**Calculated defect formation energy and density of states near the Fermi level of point defects in crystals that contain gallium**

The table lists the defect formation energy and density of states near the Fermi level of 11 point defects in crystals that contain gallium, calculated with r2SCAN in VASP.

```
crystal      crystal structure                                                                      defect  defect formation energy (eV)  DOS within 0.4 eV of the Fermi level (states/eV per atom)
Nb3Ga                    Pm-3n                                            H interstitial, cell of 33 atoms                         -0.33                                                       1.11
BaGa6Ir                 P4/mmm                                         Ga-on-Ir antisite, cell of 32 atoms                          1.05                                                       0.32
LaGa3Pd2                P6/mmm                                         Ga-on-Pd antisite, cell of 36 atoms                          1.11                                                       0.36
GaB6As                      C2                                  B vacancy (site 3 of 12), cell of 31 atoms                          2.29                                                       0.11
Al3Ga3PN5                 P3m1                                            N interstitial, cell of 37 atoms                         -0.44                                                       0.08
Ga4In2Sb3P3               Pmm2                                         Sb-on-In antisite, cell of 24 atoms                          1.86                                                       0.14
GaIn2Te3                  Immm                                         Te-on-In antisite, cell of 30 atoms                          1.21                                                       0.38
Ga5Pd                   I4/mcm                           Pd-on-Ga antisite (9-fold site), cell of 48 atoms                          0.66                                                       0.27
ScAl2GaP4               P4/mmm  Ga-on-Sc antisite, +3% biaxial strain in the (001) plane, cell of 32 atoms                          3.37                                                       0.26
Ga2AsN                    P3m1                                  Ga vacancy (3-fold site), cell of 35 atoms                          1.19                                                       0.15
Hf3GaC                    Cmcm                                           Hf interstitial, cell of 31 atoms                          5.76                                                       0.47
```

Across the table the density of states near the Fermi level ranges from 0.08 states/eV per atom for the N interstitial in Al3Ga3PN5 to 1.11 states/eV per atom for the H interstitial in Nb3Ga. Knowing the defect formation energy of a crystal in this table says little about its density of states near the Fermi level. The pure elements serve as the reservoir for added or removed atoms, and all defects are neutral.